### Band gap and effective electron mass across crystals that contain oxygen

The table below covers 14 crystals that contain oxygen. The band gap and effective electron mass in it were calculated with PBE+U, using SIESTA 5.4.2. The structures weren't relaxed again. They had been relaxed with PBEsol before. Unlike the other values, the mean atomic mass doesn't come from a calculation. The formula fixes it.

| crystal | band gap (eV) | mean atomic mass (u) | electron mass (mₑ) |
|---|---|---|---|
| BaSrHf2O6 (I-42m) | 3.9 | 68 | 0.6 |
| NaAuRe2O8 (I-4) | 1.4 | 60 | 0.7 |
| LiAuRe2O8 (I-4) | 1.3 | 59 | 0.8 |
| Sr2HfSnO6 (P4/m) | 3.4 | 57 | 0.5 |
| ZrHfO4 (Pc) | 3.8 | 56 | 1.4 |
| BaSrZr2O6 (I-42m) | 3.5 | 50 | 0.7 |
| GeSnO4 (P-42_1m) | 0.7 | 43 | 0.2 |
| Zr2GeO6 (C222) | 4.6 | 39 | 0.7 |
| Li2TaNbO6 (R-3) | 2.8 | 38 | 0.6 |
| Ge2N2O (Imm2) | 2.8 | 38 | 0.4 |
| Li2WGeO6 (P4/m) | 1.5 | 37 | 0.4 |
| V2Zn2O7 (C2/m) | 2.2 | 31 | 1.4 |
| MgCr2NiO8 (C2/m) | 1.9 | 26 | 2.1 |
| Si2N2O (Imm2) | 4.7 | 20 | 0.6 |

For mean atomic mass and band gap, there's no clear pattern across the table. Calculations of this kind do not show whether all of these crystals can be made, and some of them exist only on paper.